For 9 crystals of two elements, the volume per atom and shear modulus were computed at the r2SCAN+rVV10 level in VASP and are listed here.

| crystal | structure | volume per atom (Å³) | shear modulus (GPa) |
|---|---|---|---|
| MoS2 | P6_3/mmc | 18.1 | 40.1 |
| InSb | wurtzite | 34.8 | 21.8 |
| PbI2 | P3m1 | 42.7 | 6.8 |
| PtS2 | P6_3mc | 19.3 | 30.6 |
| VB2 | P6/mmm | 7.8 | 259.2 |
| NbIr3 | Cu3Au type | 14.9 | 221.4 |
| CO | rock salt | 7.7 | 130.3 |
| WS2 | P6_3/mmc | 18.1 | 43.7 |
| Al3Ir | Pmm2 | 14.3 | 61.6 |

At the top of the range for volume per atom was PbI2 with 42.7 Å³. At the bottom was CO with 7.7 Å³. On the whole, the volume per atom tended to be smaller where the shear modulus was higher. The trend did not hold for VB2 and CO: VB2 had the higher shear modulus (259.2 GPa, against 130.3 GPa for CO), but its volume per atom, 7.8 Å³, was larger than that of CO, 7.7 Å³.